Crystals that contain tungsten: calculated bulk modulus and electron mean free path at 300 K

The table below gives bulk modulus and electron mean free path at 300 K for 12 crystals that contain tungsten. All values were obtained from PBEsol calculations carried out in the unnamed code.

| crystal | bulk modulus (GPa) | electron mean free path at 300 K (nm) |
|---|---|---|
| VWSiC (Pmm2) | 239 | 2 |
| TaAl6W (Cmmm) | 146 | 5 |
| VWN2 (Imm2) | 386 | 7 |
| TiVWSi6 (P2) | 191 | 7 |
| W2P3 (P-6m2) | 193 | 8 |
| Ta2WCN2 (Pm) | 331 | 20 |
| Ti2Al5W (P4/mmm) | 131 | 6 |
| TaW2Ge6 (C222) | 181 | 5 |
| TaVWC2 (R3m) | 303 | 3 |
| TaW7 (Pm-3) | 301 | 8 |
| Ta2WMoC4 (Pmm2) | 346 | 3 |
| TaNbW2 (Cmm2) | 253 | 11 |

No systematic connection between the bulk modulus and the electron mean free path at 300 K is apparent in these results. The values of the electron mean free path at 300 K span a range between VWSiC, at 2 nm, and Ta2WCN2, at 20 nm.